**Maximum atomic spin moment, density of states near the Fermi level and degree of spin polarisation near the Fermi level of crystals that contain cobalt**

The maximum atomic spin moment, density of states near the Fermi level and degree of spin polarisation near the Fermi level below were calculated for 11 crystals that contain cobalt with TPSS, using VASP 6.6.1. All crystal structures had been relaxed with another method, PBE, before these runs. Unlike the other columns, the mean atomic mass is taken from the formula.

```
crystal	max. spin moment of an atom (μB)	DOS within 0.2 eV of the Fermi level (states/eV per atom)	degree of spin polarisation (%)	mean atomic mass (u)
Fe3Co5 (Pmm2)	2.62	0.76	58	58
NdCoO3 (cubic perovskite)	2.81	1.81	87	50
FeCo2Pd2 (I4/mmm)	2.72	0.77	65	77
CoRu (P2/m)	1.26	1.45	12	80
FeCo2Ni2 (I4/mmm)	2.60	1.09	70	58
AlCo6Mo (P4/mmm)	1.31	1.15	48	60
MnCo (C2/m)	2.27	1.24	24	57
FeCo2Pt2 (I4/mmm)	2.76	0.83	54	113
CoRu (Cmmm)	1.18	1.42	13	80
Cd2Co3Ni3C2 (P4mm)	0.69	0.75	23	60
Fe2Co2NiPd (P4/mmm)	2.78	0.83	67	66
```

A higher degree of spin polarisation near the Fermi level tends to go with a larger maximum atomic spin moment. One exception is FeCo2Ni2 compared with FeCo2Pt2: a higher degree of spin polarisation near the Fermi level (70 % against 54 %), but a smaller maximum atomic spin moment (2.60 μB against 2.76 μB). Cd2Co3Ni3C2 also deviates. Its degree of spin polarisation near the Fermi level of 23 % is higher than the 12 % of CoRu (P2/m), but its maximum atomic spin moment of 0.69 μB is smaller than the 1.26 μB of CoRu (P2/m). Down the group, the maximum atomic spin moment rises step by step: FeCo2Ni2 2.60 μB, FeCo2Pd2 2.72 μB, FeCo2Pt2 2.76 μB. Of all entries, NdCoO3 has the largest maximum atomic spin moment (2.81 μB) and Cd2Co3Ni3C2 the smallest maximum atomic spin moment (0.69 μB). Of the crystals, 5 contain iron. Their mean maximum atomic spin moment is 2.70 μB, against 1.59 μB for the others.